## A table of films that contain tantalum and their surface energy, density of states near the Fermi level and work function

For a first look at films that contain tantalum, the table shows the surface energy, density of states near the Fermi level and work function of 11 of them, as calculated with r2SCAN in GPAW.

```
crystal	crystal structure	film	surface energy (J/m²)	DOS within 0.2 eV of the Fermi level (states/eV per atom)	work function (eV)
TaRu3(111)	Cu3Au type	6.7 Å	2.519	1.138	4.8
TaWMo3(010)	Cm	8.9 Å	3.076	0.727	4.6
TaGe2(0001)	P6_222	6.7 Å	1.944	0.838	4.4
Ta2NbIr(110)	Heusler	4.5 Å	2.518	1.037	4.4
HfTa2Ge6(001)	C222	20.5 Å	2.045	0.434	4.3
TaSi2(11-20)	P6_222	8.7 Å	2.146	0.286	4.2
TaAlSiC(11-20)	R3m	9.1 Å	1.904	0.310	4.1
TaNb3O8(010)	Cmmm	10.4 Å	1.059	0.403	3.7
Ta2C(10-10)	CdI2 type	10.7 Å	3.845	0.569	3.7
TiTaC2(110)	P4/mmm	6.6 Å	1.686	0.284	3.7
HfTa2C3(001)	I4/mmm	13.5 Å	1.742	0.311	3.6
```

As a general tendency, the density of states near the Fermi level is higher where the work function is larger. TaSi2(11-20) and TaNb3O8(010) go against this. With 4.2 eV, TaSi2(11-20) has the larger work function (for TaNb3O8(010) it is 3.7 eV), but the density of states near the Fermi level of TaSi2(11-20), 0.286 states/eV per atom, is lower than that of TaNb3O8(010), 0.403 states/eV per atom. Here is one more case that breaks the pattern. The work function is larger for TaAlSiC(11-20) (4.1 eV) than for Ta2C(10-10) (3.7 eV), yet the density of states near the Fermi level of TaAlSiC(11-20), 0.310 states/eV per atom, is lower than the 0.569 states/eV per atom found for Ta2C(10-10). The work function runs from 3.6 eV for HfTa2C3(001) up to 4.8 eV for TaRu3(111). The crystals that contain carbon, 4 in all, have a mean work function of 3.8 eV, while the other crystals have a mean of 4.3 eV.